**Crystals of two elements: band gaps**

For 14 crystals of two elements, I calculated the band gaps with MGGAC in VASP 6.6.1. The results are in the table below. All structures had first been relaxed with HSE06, and the calculations were made on those. The mean atomic mass follows from the formula alone and was not calculated.

| crystal | structure | mean atomic mass (u) | band gap (eV) |
|---|---|---|---|
| SnO2 | rutile | 50.24 | 2.40 |
| Ga2S3 | Cc | 47.13 | 2.97 |
| InP | zinc blende | 72.90 | 1.78 |
| TiO2 | Pnma | 26.62 | 3.20 |
| WO3 | Pbcn | 57.96 | 2.05 |
| SiC | P6_3mc | 20.05 | 3.01 |
| HgSe | P3_221 | 139.78 | 1.96 |
| Nb2O5 | C2/m | 37.97 | 3.01 |
| BAs | zinc blende | 42.87 | 1.76 |
| ZnS | P6_3mc | 48.72 | 3.27 |
| Cu3As | ReO3 type | 66.39 | 1.01 |
| GeS2 | I-42d | 45.58 | 3.65 |
| SrN6 | Fddd | 24.52 | 4.53 |
| Cu3N | ReO3 type | 51.16 | 0.26 |

- Of the crystals in the table, SrN6 has the largest band gap, at 4.53 eV, and Cu3N has the smallest band gap, at 0.26 eV.
- The band gap and the mean atomic mass tend to move in opposite directions: crystals with a larger band gap mostly show a lower mean atomic mass.
- An exception can be seen in SnO2, whose band gap (2.40 eV) is larger than that of BAs (1.76 eV), while its mean atomic mass (50.24 u) is higher than that of BAs (42.87 u).
- The 3 crystals that contain sulfur have a mean band gap of 3.30 eV, the others one of 2.27 eV.